Listed below are the density, Fermi velocity, volume per atom and density of states near the Fermi level of 8 crystals of space group P4/mmm. All values are calculated, with PBEsol as the method and VASP as the program.

| crystal | density (g/cm³) | mean Fermi velocity (×10⁵ m/s) | volume per atom (Å³) | DOS within 0.2 eV of the Fermi level (states/eV per atom) |
|---|---|---|---|---|
| CaLa | 4.02 | 3.18 | 37.000 | 1.6 |
| GaInAs2 | 6.66 | 9.18 | 20.852 | 0.4 |
| ScHfCu2 | 8.83 | 2.56 | 16.481 | 1.1 |
| Nb2SiN | 6.87 | 5.54 | 13.765 | 0.6 |
| Zn3Ni | 8.29 | 6.63 | 12.764 | 0.4 |
| Mo2SiN | 7.69 | 3.48 | 12.635 | 0.9 |
| HfNbC2 | 10.61 | 7.10 | 11.556 | 0.3 |
| Co2CuMo | 9.99 | 2.58 | 11.531 | 1.1 |

The values of volume per atom are bounded by those of CaLa and Co2CuMo, at 37.000 Å³ and 11.531 Å³ respectively. A higher density is, for the most part, accompanied by a smaller volume per atom. One departure from the trend concerns ScHfCu2 and Mo2SiN. With a density of 8.83 g/cm³, ScHfCu2 lies above Mo2SiN at 7.69 g/cm³, but its volume per atom, 16.481 Å³, is larger than that of Mo2SiN, 12.635 Å³. Its larger volume per atom notwithstanding, ScHfCu2 is denser than Mo2SiN. The explanation lies in the mean atomic mass, which is 87.6 u for ScHfCu2 and 58.5 u for Mo2SiN.